The table below lists the elastic constant C44, volume per atom and shear modulus of 14 crystals of space group I-4m2, as calculated with LDA in SIESTA.

| crystal | C44 (GPa) | volume per atom (Å³) | shear modulus (GPa) |
|---|---|---|---|
| Hg3Te2Se | 20.54 | 31.877 | 14 |
| Mg3Te2Se | 18.16 | 30.459 | 13 |
| Al2InSb3 | 35.75 | 30.286 | 28 |
| Mg5TeSe4 | 21.91 | 27.034 | 16 |
| Ge2Pb3C | 26.72 | 26.699 | 19 |
| AlIn2As3 | 42.09 | 25.981 | 32 |
| MgScS2I | 11.29 | 25.493 | 11 |
| AlIn2P3 | 49.36 | 23.357 | 38 |
| In3AsN2 | 38.88 | 18.900 | 29 |
| BaNiAgP2 | 53.38 | 18.849 | 34 |
| Ga3AsN2 | 79.23 | 14.350 | 61 |
| Be5SeS4 | 86.48 | 14.183 | 70 |
| YSc2InN4 | 138.04 | 12.136 | 132 |
| ScNbSiGeO8 | 96.13 | 10.577 | 96 |

Crystals with a higher elastic constant C44 mostly have a higher shear modulus as well. Compare BaNiAgP2 with AlIn2P3. The elastic constant C44 of BaNiAgP2 is 53.38 GPa, that of AlIn2P3 49.36 GPa, and yet the shear modulus of BaNiAgP2 (34 GPa) is lower than that of AlIn2P3 (38 GPa). Looking down the column for elastic constant C44, we find the highest value for YSc2InN4 (138.04 GPa) and the lowest for MgScS2I (11.29 GPa).

Not every crystal considered here is necessarily one that can be made. Calculations of this type do not decide the question, and some of the crystals exist only on paper.